**Calculated bulk modulus and maximum zone-centre phonon frequency without LO shift across crystals of four elements**

The bulk modulus and maximum zone-centre phonon frequency without LO shift of 12 crystals of four elements fill the table below. None of these numbers is measured. SevenNet computes them all with SevenNet-l3i5+D3(BJ).

```
crystal      structure  bulk modulus (GPa)  max. phonon at Γ, no LO shift (cm⁻¹)
SnSb2Te2Se2        R3m                43.4                                 183.6
In4TeSeS2           Cm                27.3                                 268.4
Cd7HgSe2S6          Cm                55.5                                 277.7
Ga4TeSeS2         P3m1                27.6                                 296.2
WMoTeSe3          C2/m                51.0                                 320.0
Mg3Bi2S2Cl8       C2/m                30.9                                 462.6
Na2HfZnO4         C2/m               111.8                                 602.4
ScGaCu2O4         C2/m               147.0                                 684.6
Cd2GeSnO6           R3               162.6                                 695.1
HfTi2Pb3O9          Cm               103.7                                 793.5
LuYTa2O8            C2               159.1                                 803.7
AlGa2As3N6          Cm                94.2                                 823.8
```

Where the bulk modulus is higher, the maximum zone-centre phonon frequency without LO shift tends to be higher too. The trend does not hold for Cd7HgSe2S6 and Mg3Bi2S2Cl8. The bulk modulus of Cd7HgSe2S6 (55.5 GPa) exceeds that of Mg3Bi2S2Cl8 (30.9 GPa), while the maximum zone-centre phonon frequency without LO shift of Cd7HgSe2S6 (277.7 cm⁻¹) is lower than the 462.6 cm⁻¹ of Mg3Bi2S2Cl8. Another exception involves ScGaCu2O4 and AlGa2As3N6. The bulk modulus of ScGaCu2O4 is higher, at 147.0 GPa compared with 94.2 GPa, but its maximum zone-centre phonon frequency without LO shift is lower: 684.6 cm⁻¹ versus 823.8 cm⁻¹. The highest bulk modulus belongs to Cd2GeSnO6 (162.6 GPa) and the lowest to In4TeSeS2 (27.3 GPa).